Below are 11 films with (100) faces. For each, the ionisation energy, minimum direct gap and mean nearest-neighbour distance are given. The values come from PBEsol calculations in VASP.

| crystal | crystal structure | film | ionisation energy (eV) | minimum direct gap (eV) | mean nearest-neighbour distance (Å) |
|---|---|---|---|---|---|
| SnO2(100) | Pbcn | 4.7 Å | 7.904 | 1.41 | 1.984 |
| MgSiO3(100) | C2/m | 18.5 Å | 7.747 | 4.59 | 1.709 |
| HfO2(100) | rutile | 4.8 Å | 7.671 | 4.50 | 1.952 |
| ZrO2(100) | – | 8 Å, O at the surface | 7.340 | 3.58 | 2.021 |
| Mg2Sn3O8(100) | C2/m | 4.9 Å | 6.062 | 2.87 | 1.971 |
| Mg3Zn2HgO6(100) | C2 | 14.7 Å | 5.903 | 1.23 | 1.964 |
| Al2InP3(100) | Imm2 | 7.9 Å | 5.625 | 1.60 | 2.370 |
| Hf3Sn2O10(100) | – | 9 Å, Sn at the surface | 5.543 | 0.78 | 2.072 |
| LiCuBr2(100) | Pmn2_1 | 6.0 Å | 5.300 | 2.44 | 2.403 |
| K2Zn6O7(100) | P4_2/mnm | 10.8 Å | 5.101 | 1.12 | 2.012 |
| KMgBi(100) | P4/nmm | 12.2 Å | 3.593 | 0.41 | 3.131 |

The highest ionisation energy belongs to SnO2(100), at 7.904 eV. The lowest ionisation energy belongs to KMgBi(100), at 3.593 eV. As a rule, the ionisation energy is lower where the mean nearest-neighbour distance is larger. The rule is not strict. Compare Al2InP3(100) and K2Zn6O7(100). The mean nearest-neighbour distance of Al2InP3(100) is larger: 2.370 Å against 2.012 Å. But its ionisation energy is higher: 5.625 eV against 5.101 eV. For the 8 crystals that contain oxygen, the ionisation energy averages 6.659 eV. The remaining crystals average 4.839 eV. Compare SnO2(100) and K2Zn6O7(100). Mean nearest-neighbour distance: 1.984 Å and 2.012 Å. Ionisation energy: 7.904 eV and 5.101 eV. Similar mean nearest-neighbour distance, different ionisation energy.